### Formation energy, density and mean nearest-neighbour distance in crystals of space group I-4 that contain oxygen, calculated values

The table holds 10 crystals of space group I-4 that contain oxygen. It lists their formation energy, density and mean nearest-neighbour distance. MACE was used to compute these with MACE-MPA-0. The mean atomic mass does not come from the calculations. The formula fixes it.

```
crystal     formation energy (eV/atom)  mean atomic mass (u)  density (g/cm³)  mean nearest-neighbour distance (Å)
Mg4SiGeO8                       −2.684                    23              3.2                                1.793
SnCO4                           −1.353                    32              4.0                                1.505
ZrHfSi2O8                       −3.242                    38              6.2                                1.749
ZrHfGe2O8                       −2.731                    45              7.0                                1.856
CaTiRuPbO6                      −2.183                    49              6.7                                2.095
SrCaHfSnO6                      −2.955                    52              6.4                                2.167
ZrHfSn2O8                       −2.640                    53              7.5                                2.031
BaSrAgSbO6                      −1.836                    55              6.1                                2.174
SrZrRuPbO6                      −2.256                    58              7.1                                2.152
LuScTa2O8                       −3.364                    59              8.4                                1.956
```

Crystals with a larger mean nearest-neighbour distance mostly have a higher mean atomic mass as well. This is a tendency, not a strict rule. Compare SrCaHfSnO6 with LuScTa2O8. The mean nearest-neighbour distance is larger for SrCaHfSnO6, at 2.167 Å against 1.956 Å. The mean atomic mass of SrCaHfSnO6, 52 u, is nevertheless lower than that of LuScTa2O8, 59 u. The mean nearest-neighbour distance ranges from 1.505 Å to 2.174 Å. The low end is SnCO4. The high end is BaSrAgSbO6. The series ZrHfSi2O8 1.749 Å, ZrHfGe2O8 1.856 Å, ZrHfSn2O8 2.031 Å replaces one element by the next in its group. Each step raises the mean nearest-neighbour distance.